Results for crystals that contain niobium: densities of states near the Fermi level

I ran PBE+rVV10L calculations in VASP for 9 crystals that contain niobium, and the table gives their densities of states near the Fermi level. The geometries come from a prior relaxation carried out with PBEsol. The mean atomic mass column is derived from the formulas, not from the calculations.

| crystal | structure | mean atomic mass (u) | DOS within 0.2 eV of the Fermi level (states/eV per atom) |
|---|---|---|---|
| HfNbN2 | Pmmn | 74.9 | 0.299 |
| HfNb2N3 | P-3m1 | 67.7 | 0.418 |
| ZrNb3C4 | R-3m | 52.2 | 0.325 |
| NbVO4 | Cmmm | 34.6 | 0.543 |
| Ti2NbPbO6 | P4/mmm | 49.2 | 0.731 |
| Ca2TiNbO6 | Pmm2 | 31.7 | 0.212 |
| ZrNbSi2 | Pmc2_1 | 60.1 | 0.462 |
| Nb2CS | P6_3/mmc | 57.5 | 0.408 |
| Ta2Nb3CN4 | Cm | 70.9 | 0.324 |

The density of states near the Fermi level does not follow the mean atomic mass in any clear way here. The highest density of states near the Fermi level in the table belongs to Ti2NbPbO6 (0.731 states/eV per atom), the lowest to Ca2TiNbO6 (0.212 states/eV per atom).